### Crystals that contain barium: computed minimum optical phonon frequency, formation energy, Young's modulus and bulk modulus

The table lists 8 crystals that contain barium. For each, the minimum optical phonon frequency, formation energy, Young's modulus and bulk modulus come from MACE-MPA-0 calculations run in MACE.

| crystal | min. optical phonon at Γ (cm⁻¹) | formation energy (eV/atom) | Young's modulus (GPa) | bulk modulus (GPa) |
|---|---|---|---|---|
| Ba2TaAlO6 (P4/mmm) | 57 | -3.07 | 237.67 | 148.1 |
| Ba2SrZr3O9 (P-3m1) | -107 | -3.37 | 213.68 | 151.6 |
| BaSnSO6 (F-43m) | 114 | -1.36 | 210.83 | 119.7 |
| BaHf2PbO6 (Pmm2) | 29 | -3.13 | 202.38 | 152.8 |
| BaLaZn2Ge2 (P-6m2) | 64 | -0.60 | 77.73 | 48.0 |
| BaEuAl8 (Cmmm) | 69 | -0.25 | 72.90 | 55.9 |
| Ba3ZnP2Se (P4/mmm) | 40 | -1.20 | 48.07 | 38.7 |
| BaAu4P2 (R-3m) | -38 | -0.23 | 31.61 | 70.3 |

On the whole, the formation energy is lower where the Young's modulus is higher. Compare Ba2TaAlO6 with Ba2SrZr3O9: Young's modulus 237.67 GPa against 213.68 GPa, formation energy -3.07 eV/atom against -3.37 eV/atom. The Young's modulus of Ba2TaAlO6 is higher, and still its formation energy is higher. The formation energy ranges from -3.37 eV/atom for Ba2SrZr3O9 to -0.23 eV/atom for BaAu4P2. Read any negative phonon frequency in the table as imaginary. An imaginary frequency means the structure is not stable in this form.